Listed below are the maximum shift of a host atom and maximum gap near the Fermi level of 9 point defects in crystals that contain tellurium, as calculated with PBEsol in VASP 6.6.1.

```
crystal,crystal structure,defect,max. shift of a host atom (Å),max. gap near the Fermi level (eV)
ZnCd4Te4Se,R3m,"Te vacancy (site 3 of 4), cell of 29 atoms",0.7,0.61
Li3NbTe2S2,Cmm2,"S-on-Te antisite, cell of 32 atoms",0.4,1.18
CdHgTeSe,R3m,"Te vacancy, cell of 27 atoms",3.0,0.42
BiSb3Te3Se3,–,"Se-on-Sb antisite (next to 3 Se and 3 Te), sheet, cell of 20 atoms",0.8,0.34
TeSO6,R-3,"S-on-Te antisite, cell of 32 atoms",0.7,0.66
AlInHgTe4,I-4,"Al-on-In antisite, cell of 35 atoms",0.2,1.00
Cd3Te2Se,P3m1,"Te vacancy (site 1 of 4), cell of 35 atoms",0.9,0.39
MgZnCd3Te5,R3m,"Zn-on-Te antisite (next to 3 Cd and 1 Zn), cell of 30 atoms",0.3,0.60
Mg2ZnCdTe4,P3m1,"Te vacancy (next to 4 Mg), cell of 31 atoms",0.5,1.04
```

Across the table, a larger maximum gap near the Fermi level mostly coincides with a smaller maximum shift of a host atom. Counter to the trend, the S-on-Te antisite in Li3NbTe2S2 shows a maximum shift of a host atom of 0.4 Å, which is larger than the 0.2 Å found for the Al-on-In antisite in AlInHgTe4, even though the S-on-Te antisite in Li3NbTe2S2 has the larger maximum gap near the Fermi level (1.18 eV against 1.00 eV). The largest maximum gap near the Fermi level in the table is found for the S-on-Te antisite in Li3NbTe2S2 (1.18 eV), and the smallest maximum gap near the Fermi level for the Se-on-Sb antisite in BiSb3Te3Se3 (0.34 eV). For the remaining crystals the mean maximum gap near the Fermi level is 0.90 eV, whereas for the 4 crystals that contain selenium it is 0.44 eV.